Calculated Fermi velocity and formation energy of crystals that contain tin

The table below collects the calculated Fermi velocity and formation energy of 6 crystals that contain tin, obtained with r2SCAN in GPAW. Unlike the other columns, the mean atomic mass comes from the formula, not from the calculations.

```
crystal     structure  mean Fermi velocity (×10⁵ m/s)  formation energy (eV/atom)  mean atomic mass (u)
Ni2AgSn         F-43m                           6.121                        0.17                    86
SiSnC2           Pmm2                           6.370                        0.76                    43
Cu2PdSn         P-6m2                           7.850                        0.09                    88
InAgSn   half-Heusler                          10.096                        0.11                   114
SnPb           P4/mmm                          12.441                        0.15                   163
AgSn             R-3m                          13.164                        0.13                   113
```

A higher Fermi velocity is, for the most part, accompanied by a higher mean atomic mass. One exception is SiSnC2: its Fermi velocity is higher than that of Ni2AgSn (6.370 ×10⁵ m/s against 6.121 ×10⁵ m/s), yet its mean atomic mass, 43 u, is lower than that of Ni2AgSn, 86 u. Of the crystals listed, AgSn has the highest Fermi velocity, 13.164 ×10⁵ m/s, and Ni2AgSn the lowest, 6.121 ×10⁵ m/s.